Values of minimum direct gap, ionisation energy and electron affinity for 9 films that contain tin are given below. They were computed with VASP using r2SCAN.

| crystal | crystal structure | film | minimum direct gap (eV) | ionisation energy (eV) | electron affinity (eV) |
|---|---|---|---|---|---|
| ThPdSn(110) | half-Heusler | 9.5 Å | 0.3 | 3.53 | 3.292 |
| SrAlSnH(11-20) | P3m1 | 4.5 Å | 1.1 | 3.85 | 3.334 |
| Mg3SnPb2Se6(010) | C2/m | 18.5 Å | 0.7 | 4.10 | 3.406 |
| Sn4PbSe5(100) | I4/mmm | 4.2 Å | 1.6 | 4.91 | 3.482 |
| SiSn(10-10) | wurtzite | 11.0 Å, H-capped | 1.0 | 4.59 | 3.572 |
| Sn3TeSe2(100) | Immm | 4.4 Å | 1.1 | 4.58 | 3.648 |
| Ge2Sn(100) | C2/m | 12.6 Å, H-capped | 0.4 | 4.41 | 4.003 |
| ZnSnO3(0001) | R-3 | 14.0 Å | 2.5 | 7.02 | 4.525 |
| SiGeSnN4(010) | P2_1/m | 4.7 Å | 0.3 | 5.98 | 5.658 |

The data show a general tendency for ionisation energy to increase as electron affinity increases. The tendency does not hold for Ge2Sn(100) compared with Sn4PbSe5(100). Although Ge2Sn(100) has the larger electron affinity (4.003 eV, against 3.482 eV for Sn4PbSe5(100)), its ionisation energy of 4.41 eV is lower than the 4.91 eV of Sn4PbSe5(100). The largest value of electron affinity belongs to SiGeSnN4(010) (5.658 eV), the smallest to ThPdSn(110) (3.292 eV).